I used GPAW 26.7.0 with PBE0@PBE to calculate the minimum direct gaps of the 10 crystals that contain selenium in this table. Before these calculations I had relaxed all crystal structures with PBE. Unlike the other columns, the mean atomic mass follows directly from the formula.

| crystal | mean atomic mass (u) | minimum direct gap (eV) |
|---|---|---|
| AlAgSeS (Cc) | 61 | 3.24 |
| MgCdSeS (Pmm2) | 62 | 3.14 |
| BiSeCl (Pnma) | 108 | 2.97 |
| ZrSnSe2S2 (C2) | 72 | 2.77 |
| SnSe2 (I-42d) | 92 | 2.75 |
| Cs2Se3 (Cmc2_1) | 101 | 2.33 |
| CdSe2 (Pa-3) | 90 | 2.30 |
| ZnCd2SeS2 (P3m1) | 72 | 2.21 |
| Pb8Te3Se4S (P3m1) | 149 | 2.03 |
| Pb3TeSeS (Imm2) | 143 | 1.74 |

Of all entries, AlAgSeS comes out with the largest minimum direct gap (3.24 eV). The smallest minimum direct gap is that of Pb3TeSeS, at 1.74 eV. On the whole, the minimum direct gap is smaller where the mean atomic mass is higher. An exception is BiSeCl: its mean atomic mass is higher than that of ZnCd2SeS2 (108 u against 72 u), yet its minimum direct gap is larger (2.97 eV against 2.21 eV).